Here we compare 13 crystals that contain vanadium. For each, the table gives the maximum atomic spin moment and formation energy. These were calculated with PBE, using the unnamed plane-wave code.

```
crystal     structure  max. spin moment of an atom (μB)  formation energy (eV/atom)
TaVO4           P-4m2                             1.518                     −2.4292
V3WO8              P1                             1.253                     −2.1683
Ba2VSbO6       P4/mmm                             1.111                     −2.2773
Ti2Nb3VN6          Cm                             0.339                     −1.2201
VInO3             R32                             1.511                     −1.8080
TiVP4O14           P1                             0.787                     −2.3278
TiVO4            C2/c                             0.898                     −2.6604
V2Te2S          P-6m2                             1.041                     −0.4123
TiVO4              Cm                             0.906                     −2.6940
V3Co2NiSi3       P3m1                             0.339                     −0.3007
Ta2VMoO8           Cm                             1.528                     −2.3505
V3Fe3Sn2        P-6m2                             2.028                      0.0142
VSiC2           P-4m2                             0.470                      0.1332
```

Of all crystals in the table, VSiC2 has the highest formation energy, at 0.1332 eV/atom. The lowest formation energy belongs to TiVO4 (Cm), at −2.6940 eV/atom. For these crystals, the maximum atomic spin moment and the formation energy appear unrelated. The mean formation energy is −2.3394 eV/atom for the 8 crystals that contain oxygen. It is −0.3571 eV/atom for the others.